Films that contain boron: mean nearest-neighbour distance and surface energy

Calculations with MACE-MPA-0 in MACE supply the mean nearest-neighbour distance and surface energy of 15 films that contain boron, and these values make up the table below.

| crystal | crystal structure | film | mean nearest-neighbour distance (Å) | surface energy (J/m²) |
|---|---|---|---|---|
| BC2N(110) | P222_1 | 7.7 Å | 1.4084 | 1.86 |
| B2PN(11-20) | R3m | 8.7 Å | 1.6371 | 0.61 |
| MnCoB4(110) | Pmm2 | 4.7 Å | 1.7521 | 1.53 |
| LuNi2B2C(100) | I4/mmm | 7.0 Å | 1.8366 | 2.03 |
| CuRuBC(010) | Amm2 | 5.3 Å | 1.8614 | 1.40 |
| BP(10-10) | wurtzite | 5.5 Å | 1.8678 | 1.40 |
| FeB(001) | Pnma | 3.9 Å | 1.8844 | 2.81 |
| MnFeB2(010) | Pmc2_1 | 8.1 Å | 1.9096 | 2.75 |
| NiB(100) | Cmcm | 4.3 Å | 1.9236 | 2.43 |
| AlB2P3(110) | Cmc2_1 | 15.5 Å | 2.0186 | 0.83 |
| Co2B(101) | I4/mcm | 6.5 Å | 2.0351 | 2.69 |
| ScNbB2(100) | Pmn2_1 | 6.3 Å | 2.0565 | 2.34 |
| Fe3CoB2(110) | Fmm2 | 7.2 Å | 2.0600 | 2.79 |
| ScBS3(100) | I-4m2 | 5.1 Å | 2.0805 | 0.79 |
| GaBSb2(11-20) | R3m | 4.1 Å | 2.3213 | 0.35 |

No consistent connection between the surface energy and the mean nearest-neighbour distance can be discerned in these data. For the 3 crystals that contain iron, the mean surface energy amounts to 2.78 J/m², compared with 1.52 J/m² for the remainder of the table.